Tabulated distance to the site's neighbours and density of states near the Fermi level for point defects in crystals that contain nickel

The table below lists the distance to the site's neighbours and density of states near the Fermi level of 7 point defects in crystals that contain nickel. All values were calculated with r2SCAN using the unnamed code.

```
crystal     crystal structure                                            defect  mean distance to neighbours (Å)  DOS within 0.4 eV of the Fermi level (states/eV per atom)
ZnNiSn2                 P-3m1  11.1% Ag, −2% biaxial strain in the (0001) plane                             2.79                                                        0.3
Co3NiSi4                   R3                        Au-doped, cell of 32 atoms                             2.62                                                        0.4
Ni4Si3Ge                   R3                        Pb-doped, cell of 32 atoms                             2.63                                                        0.4
AlNi                CsCl type                        Sc-doped, cell of 32 atoms                             2.68                                                        0.5
Ni2Ge                P6_3/mmc                        Ga-doped, cell of 36 atoms                             2.52                                                        0.6
Ni2B                   I4/mcm                         P-doped, cell of 24 atoms                             2.21                                                        0.6
Sr2Ni2SiGe               Pmm2                        Ga-doped, cell of 24 atoms                             2.40                                                        0.8
```

A tendency is seen for the density of states near the Fermi level to decrease as the distance to the site's neighbours increases: crystals with a larger distance to the site's neighbours mostly show a lower density of states near the Fermi level. An exception is provided by Sc-doped AlNi and Au-doped Co3NiSi4. The distance to the site's neighbours is larger for Sc-doped AlNi, at 2.68 Å compared with 2.62 Å, yet the density of states near the Fermi level of Sc-doped AlNi is higher, at 0.5 states/eV per atom compared with 0.4 states/eV per atom.